Calculated c-axis phonon-limited resistivity at 300 K and transverse speed of sound for crystals of four elements

The values of c-axis phonon-limited resistivity at 300 K and transverse speed of sound shown here for 6 crystals of four elements were obtained from calculations with PBEsol, run in the unnamed code.

| crystal | structure | c-axis phonon-limited resistivity at 300 K (μΩ cm) | transverse speed of sound (km/s) |
|---|---|---|---|
| VMo2SiC4 | P3m1 | 357 | 3.26 |
| TiAlWMo | P4mm | 53 | 3.18 |
| HfTi2CN2 | I4mm | 29 | 4.82 |
| ZrHfNb2N4 | P-6m2 | 18 | 4.21 |
| HfNbCN | P3m1 | 16 | 3.87 |
| TiTaNbC3 | I4mm | 15 | 4.91 |

Crystals with a higher c-axis phonon-limited resistivity at 300 K tend to have a lower transverse speed of sound, though not in every case. The comparison of HfTi2CN2 with HfNbCN runs against the tendency: the c-axis phonon-limited resistivity at 300 K of HfTi2CN2 is higher (29 μΩ cm against 16 μΩ cm), whereas its transverse speed of sound is higher (4.82 km/s against 3.87 km/s).